Maximum atomic spin moment and density of states near the Fermi level in a set of crystals of space group P-6m2

This table gathers calculated maximum atomic spin moment and density of states near the Fermi level for 10 crystals of space group P-6m2. The calculations were done in VASP with LDA. All structures used here had first been relaxed with PBEsol. The mean atomic mass simply follows from each formula and does not come from the calculations.

| crystal | max. spin moment of an atom (μB) | mean atomic mass (u) | DOS within 0.2 eV of the Fermi level (states/eV per atom) |
|---|---|---|---|
| Co4NiGe | 1.351 | 61 | 1.4 |
| Co3Ir | 1.583 | 92 | 1.4 |
| Co4GeSn | 0.000 | 71 | 1.3 |
| Co4PtGe | 1.465 | 84 | 1.3 |
| Co3Ru | 1.528 | 69 | 1.1 |
| Co3Si2 | 0.352 | 47 | 1.0 |
| Co6WMo | 0.163 | 79 | 1.0 |
| Co3Ag | 1.527 | 71 | 1.0 |
| CrWN2 | 0.000 | 66 | 0.8 |
| Cr2SbTe | 2.780 | 88 | 0.7 |

Taking only the 3 crystals that contain germanium, we get a mean density of states near the Fermi level of 1.3 states/eV per atom. The other crystals give 1.0 states/eV per atom. Knowing the density of states near the Fermi level of a crystal here tells us little about its mean atomic mass.